# Volume per atom and density of crystals of space group I4/mmm

The table lists the volume per atom and density of 12 crystals of space group I4/mmm, calculated with r2SCAN in VASP 6.6.1.

| crystal | volume per atom (Å³) | density (g/cm³) |
|---|---|---|
| W2MoN3 | 10.338 | 13.5 |
| HfW2N3 | 10.885 | 15.0 |
| NiSi2 | 12.515 | 5.1 |
| LaCo2B2 | 13.171 | 7.0 |
| Nb3Au4 | 17.595 | 14.4 |
| Ag4Hg4Pd | 19.196 | 12.9 |
| HfCd3 | 20.756 | 10.3 |
| Ag2Se | 21.754 | 7.5 |
| La2TeO2 | 22.397 | 6.5 |
| Cd5Te4Se | 27.300 | 7.0 |
| Sr4Sb2O | 30.784 | 4.7 |
| Sr2ZnAs2 | 31.997 | 4.1 |

In general, the volume per atom is smaller where the density is higher. An exception is HfCd3: its density is higher than that of NiSi2 (10.3 g/cm³ against 5.1 g/cm³), yet its volume per atom is larger (20.756 Å³ against 12.515 Å³). Since density is mean atomic mass over volume per atom, HfCd3 is denser than NiSi2 despite its larger volume per atom: its atoms are heavier on average (128.93 u against 38.29 u). Of the crystals in the table, HfW2N3 has the highest density (15.0 g/cm³) and Sr2ZnAs2 the lowest density (4.1 g/cm³).